## Crystals that contain chlorine, calculated Young's modulus and elastic constant C11

The table holds Young's modulus and elastic constant C11 for 18 crystals that contain chlorine. The values come from PBEsol calculations run in GPAW. The mean atomic mass column follows directly from each formula.

| crystal | structure | Young's modulus (GPa) | C11 (GPa) | mean atomic mass (u) |
|---|---|---|---|---|
| MnInCl3 | R3m | 40 | 57.17 | 55.22 |
| AgCl | zinc blende | 6 | 41.17 | 71.66 |
| HfTiCl6 | Fm-3m | 64 | 117.66 | 54.88 |
| In3Br2Cl | P-6m2 | 11 | 18.22 | 89.95 |
| Cs2NaLaCl6 | Fm-3m | 25 | 41.36 | 64.04 |
| Sr2H2BrCl | P4mm | 58 | 79.03 | 48.77 |
| CuCl | wurtzite | 30 | 72.59 | 49.50 |
| CsSr2AsCl2 | P-6m2 | 34 | 45.60 | 75.66 |
| CsGeCl3 | R3m | 27 | 29.77 | 62.38 |
| Mg2BrCl3 | P-6m2 | 25 | 39.21 | 39.14 |
| Cs2NaLaCl6 | P4/mmm | 25 | 28.65 | 64.04 |
| CsGeI2Cl | P4/mmm | 35 | 54.78 | 98.96 |
| Cs2CdPbCl6 | Fm-3m | 30 | 57.17 | 79.81 |
| Rb2LiInCl6 | P4/mmm | 29 | 59.73 | 50.54 |
| K2CuPCl6 | Fm-3m | 44 | 61.95 | 38.54 |
| BaClF | P4/nmm | 54 | 77.78 | 63.93 |
| CsNaGeCl6 | F-43m | 20 | 30.62 | 49.03 |
| K2SnCl6 | Fm-3m | 20 | 22.66 | 45.51 |

Young's modulus and elastic constant C11 tend to rise together in this table. An exception: Cs2NaLaCl6 (P4/mmm), with Young's modulus 25 GPa, has an elastic constant C11 of 28.65 GPa, while AgCl, with Young's modulus 6 GPa, has 41.17 GPa. So Cs2NaLaCl6 (P4/mmm) has the higher Young's modulus, but its elastic constant C11 is lower. Of all entries, HfTiCl6 has the highest Young's modulus, at 64 GPa, and AgCl the lowest, at 6 GPa.